For 10 crystals with the Heusler structure, the lattice parameter a, density of states near the Fermi level and Fermi velocity were obtained from optB88-vdW calculations in SIESTA and are collected in the following table.

| crystal | a (Å) | DOS within 0.2 eV of the Fermi level (states/eV per atom) | mean Fermi velocity (×10⁵ m/s) |
|---|---|---|---|
| TiAlNi2 | 5.8862 | 0.864 | 3.105 |
| TiAlAu2 | 6.4572 | 0.565 | 4.171 |
| NbAlW2 | 6.3992 | 0.922 | 4.404 |
| TiAlCu2 | 6.0158 | 0.431 | 4.929 |
| Al2PtIr | 6.1414 | 0.588 | 5.283 |
| BePt2Ge | 6.1007 | 0.540 | 5.881 |
| Ni2CuSn | 6.0128 | 0.567 | 6.057 |
| BeGaPt2 | 6.0593 | 0.450 | 7.560 |
| Al2CuIr | 6.0353 | 0.361 | 8.281 |
| LiAl2Pd | 6.1543 | 0.226 | 10.871 |

Of all entries, TiAlAu2 shows the largest lattice parameter a (6.4572 Å) and TiAlNi2 the smallest (5.8862 Å). Within this set, the density of states near the Fermi level and the lattice parameter a appear to be unrelated.